### Calculated values of minimum direct gaps for crystals that contain yttrium

The following table gives the minimum direct gaps for 15 crystals that contain yttrium. These values come from G0W0@PBEsol calculations carried out in VASP 6.6.1. The calculations start from structures previously relaxed with r2SCAN. No calculation enters the mean atomic mass, which is fixed by the chemical formula.

\begin{tabular}{lrrr}
\hline
crystal & structure & minimum direct gap (eV) & mean atomic mass (u) \\
\hline
YN & rock salt & 1.154 & 51 \\
YAgTeS & Pmm2 & 1.302 & 89 \\
YScInN3 & I4mm & 1.495 & 48 \\
YScIn2N4 & Cm & 1.849 & 52 \\
Y3AlN4 & Pm & 2.479 & 44 \\
Y3AlInN5 & Cm & 2.537 & 48 \\
YGaN2 & P-4m2 & 2.549 & 47 \\
YTlS2 & R-3m & 3.355 & 89 \\
YNbO4 & Cmmm & 3.962 & 41 \\
Ba2YNbO6 & Fm-3m & 4.525 & 55 \\
YAlO3 & P6\_3/mmc & 5.952 & 33 \\
Y2Ti2O7 & C2/m & 6.180 & 35 \\
YAl3O6 & C2/m & 6.857 & 27 \\
YInF6 & P4/mmm & 8.815 & 40 \\
Na3YF6 & Fm-3m & 9.066 & 27 \\
\hline
\end{tabular}

Values of the minimum direct gap lie between 1.154 eV, for YN, and 9.066 eV, for Na3YF6. The mean atomic mass mostly decreases as the minimum direct gap increases. The trend does not hold for YTlS2 and YScInN3. Although the minimum direct gap of YTlS2 is larger (3.355 eV compared with 1.495 eV), its mean atomic mass is higher, at 89 u against 48 u. The comparison of Ba2YNbO6 with Y3AlN4 gives another counterexample. Of the two, Ba2YNbO6 has the larger minimum direct gap, 4.525 eV against 2.479 eV. Its mean atomic mass, however, is higher than that of Y3AlN4, 55 u against 44 u. Crystals that contain nitrogen, 6 in number, have a mean minimum direct gap of 2.010 eV, whereas the others have one of 5.557 eV.